## Overview of the minimum optical phonon frequency, density and Poisson's ratio of crystals of space group Cmmm

The table below lists the minimum optical phonon frequency, density and Poisson's ratio of 7 crystals of space group Cmmm, which I calculated with LDA in VASP 6.6.1.

| crystal | min. optical phonon at Γ (cm⁻¹) | density (g/cm³) | Poisson's ratio |
|---|---|---|---|
| NbAlO4 | 58 | 5.05 | 0.2791 |
| ZrGeO4 | 118 | 5.78 | 0.2977 |
| HfSiO4 | 138 | 7.56 | 0.2778 |
| Al2Co | -110 | 5.11 | 0.3167 |
| CrWSi4 | 184 | 7.73 | 0.1732 |
| HfGeO4 | 128 | 8.16 | 0.2882 |
| SiGeO4 | 183 | 5.40 | 0.2503 |

I obtain the highest Poisson's ratio for Al2Co, with 0.3167, and the lowest for CrWSi4, with 0.1732. There is a general tendency for the Poisson's ratio to be lower when the minimum optical phonon frequency is higher.

The tendency does not hold for ZrGeO4 and NbAlO4. The minimum optical phonon frequency of ZrGeO4 is higher (118 cm⁻¹, against 58 cm⁻¹ for NbAlO4). Its Poisson's ratio is higher (0.2977, against 0.2791). For CrWSi4 and SiGeO4 I obtain nearly equal minimum optical phonon frequencies (184 cm⁻¹ and 183 cm⁻¹) but distinctly different Poisson's ratios, namely 0.1732 and 0.2503. I find a mean Poisson's ratio of 0.2338 for the 3 crystals that contain silicon, and 0.2954 for the rest. Volumes obtained with LDA are usually slightly smaller than measured ones, so the densities here are likely slightly too high. In this table I list negative frequencies for imaginary modes. An imaginary frequency shows that the structure is not stable in this form.